## Maximum atomic spin moment and mean nearest-neighbour distance in crystals of two elements

This table covers 10 crystals of two elements. Its columns give the maximum atomic spin moment and mean nearest-neighbour distance. The numbers come from LDA+U calculations run in VASP 6.6.1.

| crystal | structure | max. spin moment of an atom (μB) | mean nearest-neighbour distance (Å) |
|---|---|---|---|
| NiO | R-3m | 1.6 | 2.0248 |
| VCl2 | CdI2 type | 2.7 | 2.4677 |
| MnO | R-3m | 4.5 | 2.1839 |
| MnF2 | rutile | 4.7 | 2.0692 |
| AmO2 | fluorite | 5.6 | 2.3150 |
| Gd2O3 | P-3m1 | 6.9 | 2.2878 |
| GdP | rock salt | 6.9 | 2.8146 |
| GdAs | rock salt | 6.9 | 2.8847 |
| GdBi | rock salt | 6.9 | 3.1242 |
| GdIn3 | Cu3Au type | 6.9 | 3.2067 |

Which crystal has the largest mean nearest-neighbour distance? The answer is GdIn3, with 3.2067 Å. The smallest mean nearest-neighbour distance is found for NiO, with 2.0248 Å. The mean nearest-neighbour distance and the maximum atomic spin moment tend to move together. Where the mean nearest-neighbour distance is larger, the maximum atomic spin moment is usually larger too. A few crystals may not follow this. Take VCl2 and MnF2 as a counterexample. Their mean nearest-neighbour distance values are 2.4677 Å and 2.0692 Å. Their maximum atomic spin moment values are 2.7 μB and 4.7 μB. So VCl2 has the larger mean nearest-neighbour distance, but its maximum atomic spin moment is smaller.